### Crystals that contain barium: calculated mean nearest-neighbour distance, effective hole mass and effective electron mass

Calculated with PBEsol in CP2K 2026.2, the mean nearest-neighbour distance, effective hole mass and effective electron mass of 10 crystals that contain barium are collected in the table below.

```
crystal      structure  mean nearest-neighbour distance (Å)  hole mass (mₑ)  electron mass (mₑ)
BaS          rock salt                                3.200           0.531                 0.4
BaO          rock salt                                2.784           0.979                 0.4
BaCa7Zn4S12         Pm                                2.505           0.700                 0.5
BaW2S6            C2/m                                2.416           0.557                 0.5
Ba2ZrHfO6        Fm-3m                                2.254           1.162                 0.5
BaSrHf2O6          R3m                                2.233           1.123                 0.4
BaSr2Ti3O9       P-3m1                                2.127           1.083                 0.5
BaSrVGaO6        F-43m                                2.083           1.103                 1.6
Ba2MgSO6         Fm-3m                                1.995           1.360                 0.3
BaO2            I4/mmm                                1.895           3.224                 0.5
```

The largest mean nearest-neighbour distance in the table belongs to BaS (3.200 Å), the smallest to BaO2 (1.895 Å). Crystals with a larger mean nearest-neighbour distance mostly have a smaller effective hole mass, though not in every case. Compare BaO with BaW2S6. The mean nearest-neighbour distance of BaO is larger (2.784 Å against 2.416 Å), yet its effective hole mass (0.979 mₑ) is larger than that of BaW2S6 (0.557 mₑ).